# Crystals of space group I-4m2 that contain ruthenium: elastic constant C13, Poisson's ratio, lattice parameter a and elastic constant C44

Here are elastic constant C13, Poisson's ratio, lattice parameter a and elastic constant C44 of 14 crystals of space group I-4m2 that contain ruthenium. Every number comes from a PET-OMat-S calculation in UPET 0.3.1.

```
crystal    C13 (GPa)  Poisson's ratio  a (Å)  C44 (GPa)
LaMnRuSi2      80.86            0.249  4.099       85.5
ZrPtRuSi2     112.04            0.302  3.988       69.2
HfPtRuSi2     123.17            0.314  3.969       68.3
ZrPdRuSi2     105.85            0.293  3.953       72.8
TiPtRuSi2     120.88            0.343  3.952       41.5
NbAl2Ru       145.09            0.381  3.951       57.9
HfPdRuSi2     112.74            0.299  3.935       73.9
NbGa2Ru       133.29            0.411  3.905       27.9
TiAgRu2       160.01            0.357  3.880       95.1
ZrNiRuSi2     123.66            0.301  3.845       78.0
HfNiRuSi2     132.15            0.310  3.826       79.1
TiAlAgRu      114.21            0.412  3.779       58.5
TiNiRuSi2     137.10            0.346  3.775       53.9
NbNiRuSi2     146.57            0.347  3.741       56.3
```

Crystals with a larger lattice parameter a tend to have a lower elastic constant C13, though not without exceptions. NbAl2Ru goes against this: its lattice parameter a is larger than that of TiAlAgRu (3.951 Å against 3.779 Å), yet its elastic constant C13 is higher (145.09 GPa against 114.21 GPa). With lattice parameter a at 3.953 Å and 3.951 Å, ZrPdRuSi2 and NbAl2Ru are almost equal there, yet their elastic constant C13 differs: 105.85 GPa against 145.09 GPa. The largest lattice parameter a in the table belongs to LaMnRuSi2 (4.099 Å), the smallest to NbNiRuSi2 (3.741 Å). Mean lattice parameter a: 3.797 Å for the 4 crystals that contain nickel, 3.941 Å for the remaining ones.